## Computed effective electron mass, lattice parameter c, formation energy and mean nearest-neighbour distance for crystals of space group Cm that contain oxygen

With PBE+D3(BJ) in CP2K, the effective electron mass, lattice parameter c, formation energy and mean nearest-neighbour distance were calculated for 7 crystals of space group Cm that contain oxygen, and the table collects the results.

```
crystal	electron mass (mₑ)	c (Å)	formation energy (eV/atom)	mean nearest-neighbour distance (Å)
MgZn3CdO5	0.147	8.159	-1.54	2.01
MgZn2CdO4	0.157	5.814	-1.59	2.02
Ga3InO6	0.182	6.146	-1.70	1.93
AlGaIn2O6	0.215	6.048	-1.89	1.94
ZnSiO3	0.315	6.274	-1.99	1.75
SrCaSnPbO6	0.375	5.836	-2.02	2.16
AlGa3O6	0.266	5.809	-2.14	1.85
```

In the table, the largest effective electron mass belongs to SrCaSnPbO6 (0.375 mₑ) and the smallest effective electron mass to MgZn3CdO5 (0.147 mₑ). Where the effective electron mass is larger, the formation energy is mostly lower. A counterexample is ZnSiO3, whose effective electron mass of 0.315 mₑ is larger than the 0.266 mₑ of AlGa3O6, while its formation energy, −1.99 eV/atom, is higher than the −2.14 eV/atom found for AlGa3O6.